Density of states near the Fermi level and work function of films with (110) faces, calculated values

Using GPAW 26.7.0 at the PBEsol level, I obtained the density of states near the Fermi level and work function of 8 films with (110) faces, as listed below.

```
crystal          crystal structure                    film  DOS within 0.2 eV of the Fermi level (states/eV per atom)  work function (eV)
ScAg(110)                        –  7 Å, Sc at the surface                                                       1.21                 3.6
BaInCuH6(110)                F-43m                  10.8 Å                                                       0.17                 3.9
Al(110)                          –  7 Å, Al at the surface                                                       0.40                 4.0
MoSiGe(110)                   I4mm                   4.6 Å                                                       0.75                 4.3
ScTaZnPt(110)                    –  9 Å, Ta at the surface                                                       0.83                 4.4
Zn2GaInNi4(110)                  –  8 Å, In at the surface                                                       0.55                 4.5
CoNiRuGe6(110)                Imm2                   9.8 Å                                                       0.61                 4.8
Fe(110)                        bcc                  11.8 Å                                                       1.05                 5.0
```

I looked for a connection between the density of states near the Fermi level and the work function but see none that is clear. Among these crystals, the work function of Fe(110) is largest, at 5.0 eV, while that of ScAg(110) is smallest, at 3.6 eV.